**Calculated band gap, electron affinity and ionisation energy of films with (001) faces**

We calculate the band gap, electron affinity and ionisation energy of 7 films with (001) faces with rSCAN, using GPAW 26.7.0, and collect the results in the table below. We take the structures from an earlier relaxation with PBEsol.

| crystal | crystal structure | film | band gap (eV) | electron affinity (eV) | ionisation energy (eV) |
|---|---|---|---|---|---|
| Ge(001) | diamond | 10.0 Å, H-capped | 1.5 | 3.48 | 4.94 |
| K2MnF4(001) | I4/mmm | 19.7 Å | 1.7 | 0.66 | 2.35 |
| Al2O3(001) | C2/m | 10.9 Å | 3.4 | 3.53 | 6.98 |
| LiAlO2(001) | P4_12_12 | 9.4 Å | 4.5 | 2.20 | 6.68 |
| ZnO(001) | rock salt | 10.7 Å | 1.4 | 3.97 | 5.33 |
| Si(001) | diamond | 21.7 Å, H-capped | 1.0 | 4.00 | 4.99 |
| CsSrBr3(001) | Pnma | 8.1 Å | 4.8 | 1.92 | 6.71 |

As a rule, where the band gap is larger, the electron affinity is smaller. The tendency does not hold for LiAlO2(001) and K2MnF4(001). With 4.5 eV against 1.7 eV, LiAlO2(001) has the larger band gap, yet its electron affinity (2.20 eV) is larger than that of K2MnF4(001) (0.66 eV). For band gap, the values run between 1.0 eV for Si(001) and 4.8 eV for CsSrBr3(001).